### Calculated net spin moments per atom across crystals that contain oxygen

Using CP2K with LDA, we calculated the net spin moments per atom of 7 crystals that contain oxygen, and the results are collected in the table. Relaxation of the structures had been done with PBEsol ahead of these runs. Only the formula is needed for the mean atomic mass, so it is not a result of the calculations.

| crystal | structure | mean atomic mass (u) | net moment per atom (μB) |
|---|---|---|---|
| ZnCoO3 | R-3 | 34.46 | 0.20 |
| Mn3InO6 | R3 | 37.56 | 1.20 |
| YCrO3 | Pnma | 37.78 | 0.60 |
| LaTiAl2O6 | I-42m | 33.67 | 0.10 |
| La2InFeO6 | R-3 | 54.45 | 0.50 |
| La2FeBiO6 | R-3 | 63.86 | 0.50 |
| ZnCr2O4 | I4_1/amd | 33.34 | 0.00 |

Mn3InO6 has the largest net spin moment per atom in the table, at 1.20 μB, and ZnCr2O4 the smallest, at 0.00 μB. Crystals with a larger net spin moment per atom mostly have a higher mean atomic mass as well, though not without exceptions. Mn3InO6 and La2FeBiO6 run against this tendency: Mn3InO6 has the larger net spin moment per atom of the two (1.20 μB against 0.50 μB), yet its mean atomic mass is lower (37.56 u against 63.86 u).